**Calculated longitudinal speed of sound, Young's modulus and bulk modulus of crystals that contain aluminium**

For 15 crystals that contain aluminium, we calculated the longitudinal speed of sound, Young's modulus and bulk modulus with MACE-MPA-0 in MACE, and the results are collected in the table below. Mean atomic masses were taken from the formulas and are not results of the calculations.

```
crystal      structure  longitudinal speed of sound (km/s)  mean atomic mass (u)  Young's modulus (GPa)  bulk modulus (GPa)
Al3As2PO12          C2                                4.72                 25.21                     62               26.89
Ca2AlAgTe4       I-42m                                3.25                 90.68                     19               32.26
AlCuTe2            R3m                                3.72                 86.43                     47               46.87
GaAlSb2         Pmn2_1                                4.25                 85.06                     66               51.48
Al2GaInS6           Cm                                5.45                 43.09                     74               64.61
AlGaSbP         P222_1                                5.15                 62.36                     85               65.88
Al3SbAs2          Cmcm                                4.76                 58.76                     77               71.64
La2AlGa3Ni2       Amm2                                4.48                 78.92                    105               75.06
Al2Ga2CO4           Cc                                6.54                 29.94                    125               95.58
LiAl2Co        Heusler                                7.05                 29.96                    173              104.71
Sr3Al2O6        I4/mmm                                6.73                 37.53                    176              119.92
AlGa8Ni6           R-3                                5.42                 62.46                    172              125.78
TiNbAl4           Amm2                                7.52                 41.45                    199              139.67
Al7Rh3WMo         P312                                5.80                 64.78                    173              158.59
MnAlFe2        Heusler                                6.52                 48.40                    224              177.46
```

- A higher longitudinal speed of sound is, for most entries, accompanied by a higher Young's modulus.
- Exceptions do occur. Al2GaInS6 has a higher longitudinal speed of sound than La2AlGa3Ni2 (5.45 km/s against 4.48 km/s), yet its Young's modulus is lower (74 GPa against 105 GPa).
- Of all entries, TiNbAl4 has the highest longitudinal speed of sound (7.52 km/s) and Ca2AlAgTe4 the lowest (3.25 km/s).